## Cadmium vacancies: defect formation energy, maximum shift of a host atom and outward shift of the neighbours

Table entries give the defect formation energy, maximum shift of a host atom and outward shift of the neighbours for 7 cadmium vacancies. These values come from r2SCAN calculations carried out in VASP.

```
crystal    crystal structure                                      defect  defect formation energy (eV)  max. shift of a host atom (Å)  mean outward shift of neighbours (Å)
KCdSb                 P4/nmm                Cd vacancy, cell of 23 atoms                          1.38                            0.1                                  0.02
Cd2SeS                  P3m1  Cd vacancy (next to 4 S), cell of 31 atoms                          4.34                            0.1                                 -0.01
ScCd3               P6_3/mmc                Cd vacancy, cell of 23 atoms                          1.22                            0.1                                 -0.04
Mg2Cd3Ag3              P-6m2                Cd vacancy, cell of 23 atoms                          0.66                            0.2                                 -0.06
Zn5Cd                  P-6m2                Cd vacancy, cell of 23 atoms                         -0.22                            0.1                                 -0.07
CdHgSeS                 P3m1                Cd vacancy, cell of 35 atoms                          3.59                            0.2                                 -0.22
CdSnAs2                I-42d                Cd vacancy, cell of 31 atoms                          2.54                            0.3                                 -0.31
```

The outward shift of the neighbours ranges from -0.31 Å for the Cd vacancy in CdSnAs2 to 0.02 Å for the Cd vacancy in KCdSb. Where the maximum shift of a host atom is larger, the outward shift of the neighbours is mostly smaller. The tendency does not hold for the Cd vacancy in Mg2Cd3Ag3 and the Cd vacancy in Zn5Cd: the Cd vacancy in Mg2Cd3Ag3 has the larger maximum shift of a host atom, 0.2 Å against 0.1 Å, but a larger outward shift of the neighbours, -0.06 Å against -0.07 Å.